This table covers 11 crystals that contain zirconium. For each crystal it gives the Drude plasma energy, electron–phonon coupling constant, phonon-limited resistivity at 300 K and density. The values come from calculations with PBEsol, run in the unnamed code.

| crystal | structure | Drude plasma energy (eV) | electron–phonon coupling λ | resistivity from phonons at 300 K (μΩ cm) | density (g/cm³) |
|---|---|---|---|---|---|
| ZrTi | P-3m1 | 3.260 | 0.7 | 88.6 | 5.895 |
| Zr2TiAl | P4/mmm | 4.819 | 1.1 | 51.5 | 5.535 |
| Zr3In | I4/mmm | 3.907 | 0.6 | 46.6 | 7.440 |
| Zr2Ag | I4/mmm | 4.191 | 0.4 | 27.0 | 7.812 |
| ZrTaV2Ge2 | P4mm | 3.626 | 0.3 | 25.8 | 9.203 |
| ZrNbN2 | P-6m2 | 4.277 | 0.4 | 23.6 | 7.971 |
| ZrNbCN | R3m | 6.332 | 0.7 | 21.5 | 7.605 |
| ZrAg | P4/nmm | 4.591 | 0.3 | 14.7 | 8.530 |
| ZrMo2 | cubic Laves | 5.109 | 0.3 | 12.8 | 8.808 |
| ZrHfCN | P4/mmm | 6.252 | 0.4 | 12.5 | 10.193 |
| ZrHf2C2N | P-3m1 | 5.283 | 0.3 | 10.5 | 11.068 |

The table shows a tendency. The phonon-limited resistivity at 300 K mostly falls as the density grows. ZrTaV2Ge2 and ZrNbCN form an exception. ZrTaV2Ge2 has the higher density of the two, with 9.203 g/cm³ against 7.605 g/cm³. Its phonon-limited resistivity at 300 K, however, is higher, with 25.8 μΩ cm against 21.5 μΩ cm. The calculations do not settle whether all of these crystals can be made. Some of them are purely hypothetical.